Films that contain carbon: calculated mean nearest-neighbour distance and surface energy

Using UPET 0.3.1 at the PET-OMAD-S level, we have calculated the mean nearest-neighbour distance and surface energy of 14 films that contain carbon. The results are collected in the table below.

```
crystal,crystal structure,film,mean nearest-neighbour distance (Å),surface energy (J/m²)
Ta2Nb4C3(110),C2/m,5.9 Å,2.109,3.0
ZrHf4C5(110),C2/m,6.2 Å,2.128,3.7
Hf2CN(010),Pmmn,9.2 Å,2.205,1.7
HfTaNbC3(010),Imm2,6.7 Å,2.186,1.8
Hf3CN2(100),C2/m,14.6 Å,2.202,3.5
ScTiCN(11-20),R3m,6.2 Å,1.991,2.8
Si3C(11-20),R3m,13.2 Å,2.003,0.8
MoC(11-20),WC type,5.8 Å,2.068,3.6
Ti2AlC(11-20),P6_3/mmc,7.7 Å,2.199,2.6
Hf2TaC3(100),C2/m,20.4 Å,2.222,1.9
Hf2NbC3(001),I4/mmm,13.6 Å,2.214,1.8
Zr3Ti2C5(010),C2/m,4.6 Å,2.131,1.7
In2CO(11-20),P-6m2,7.7 Å,2.177,0.8
Si2Ge2SnC(010),Imm2,7.8 Å,2.216,1.1
```

The surface energy and the mean nearest-neighbour distance do not appear to be related in any systematic way here.